Computed maximum gap near the Fermi level and distance to the site's neighbours of point defects in crystals that contain titanium

We ran PBEsol calculations in the unnamed plane-wave code on 10 point defects in crystals that contain titanium, and the table shows the resulting maximum gap near the Fermi level and distance to the site's neighbours.

| crystal | crystal structure | defect | max. gap near the Fermi level (eV) | mean distance to neighbours (Å) |
|---|---|---|---|---|
| Zr3TiO8 | P-43m | 6.25% N | 2.9 | 1.88 |
| Ti4Bi2O11 | C2/m | V-doped, cell of 34 atoms | 1.8 | 1.94 |
| TiO2 | Imma | Sb-doped, +3% biaxial strain in the (100) plane, cell of 30 atoms | 2.5 | 1.99 |
| PbTiO3 | P4mm | Mg-doped, cell of 40 atoms | 1.9 | 2.03 |
| Ba2ZrTiO6 | Fm-3m | Hf-doped, cell of 40 atoms | 2.4 | 2.05 |
| BaTiO3 | Amm2 | Zr-doped, cell of 40 atoms | 2.3 | 2.08 |
| TiSi3O8 | P2/m | Er-doped, cell of 48 atoms | 1.2 | 2.09 |
| Sr2HfTiO6 | I4/m | Bi-doped, cell of 40 atoms | 1.1 | 2.17 |
| Ba4Ti2PtO10 | Cmce | K-doped, cell of 34 atoms | 2.1 | 2.90 |
| Gd4TiSe4O4 | C2/m | 25% Cl | 0.9 | 3.11 |

The distance to the site's neighbours and the maximum gap near the Fermi level broadly move in opposite directions here, with a larger distance to the site's neighbours typically paired with a smaller maximum gap near the Fermi level. The tendency does not hold for Hf-doped Ba2ZrTiO6 and V-doped Ti4Bi2O11. Although the distance to the site's neighbours of Hf-doped Ba2ZrTiO6 is larger (2.05 Å against 1.94 Å), its maximum gap near the Fermi level is larger than that of V-doped Ti4Bi2O11 (2.4 eV against 1.8 eV).